### Band gap, effective hole mass, volume per atom and density of crystals that contain scandium

We now look at 11 crystals that contain scandium. Their band gap, effective hole mass, volume per atom and density, as given below, come from PBE calculations carried out in VASP 6.6.1.

```
crystal     structure  band gap (eV)  hole mass (mₑ)  volume per atom (Å³)  density (g/cm³)
YSc3Al2N6          Pm            1.0             0.5                11.754            4.259
YSc2BiO6        P-6m2            1.3             1.8                14.367            5.592
ScNbO4             Pc            2.6             2.3                11.378            4.910
ScAlGaInN4         Cm            1.8             0.6                10.692            6.067
ScGa2As3           Cm            0.5             0.2                25.562            4.430
YScO3            Pnma            4.5             1.0                12.517            4.825
LaYSc2O6          R32            3.9             0.8                13.167            5.218
Sc3InN4         P-6m2            1.2             0.3                13.986            4.537
Sc3Al2GaN6       C2/m            1.0             0.5                10.219            4.639
YScInN3          Imm2            1.2             0.6                13.144            6.121
Sc3AlN4            Pm            1.0             0.4                12.796            3.534
```

We find no clear connection between the volume per atom and the effective hole mass in these crystals.